# A look at elastic constant C11, elastic constant C33 and Young's modulus in crystals that contain carbon

For 9 crystals that contain carbon, we calculated the elastic constant C11, elastic constant C33 and Young's modulus. The calculations used PET-OMAD-S and were carried out in UPET.

| crystal | structure | C11 (GPa) | C33 (GPa) | Young's modulus (GPa) |
|---|---|---|---|---|
| HfTaWC3 | P3m1 | 509.00 | 464.05 | 422.2 |
| HfWSiC | R3m | 257.01 | 286.22 | 69.5 |
| Nb4PC2S | P-6m2 | 325.41 | 318.72 | 282.0 |
| NbVC2 | P4/mmm | 484.76 | 570.97 | 393.4 |
| SiC | P6_3mc | 468.94 | 524.12 | 413.6 |
| Al2CS | P3m1 | 218.18 | 169.23 | 150.2 |
| ZrHfCN | P3m1 | 382.58 | 604.23 | 198.3 |
| TiTaSi2C4 | P3m1 | 333.49 | 359.63 | 215.2 |
| HfGeSnC | R3m | 146.17 | 226.37 | 105.9 |

The elastic constant C11 spans a range from 146.17 GPa for HfGeSnC to 509.00 GPa for HfTaWC3. The elastic constant C11 and the Young's modulus mostly move together. A higher elastic constant C11 usually comes with a higher Young's modulus. ZrHfCN and Nb4PC2S go against this tendency. ZrHfCN has the higher elastic constant C11, 382.58 GPa against 325.41 GPa. Yet its Young's modulus is lower, 198.3 GPa against 282.0 GPa.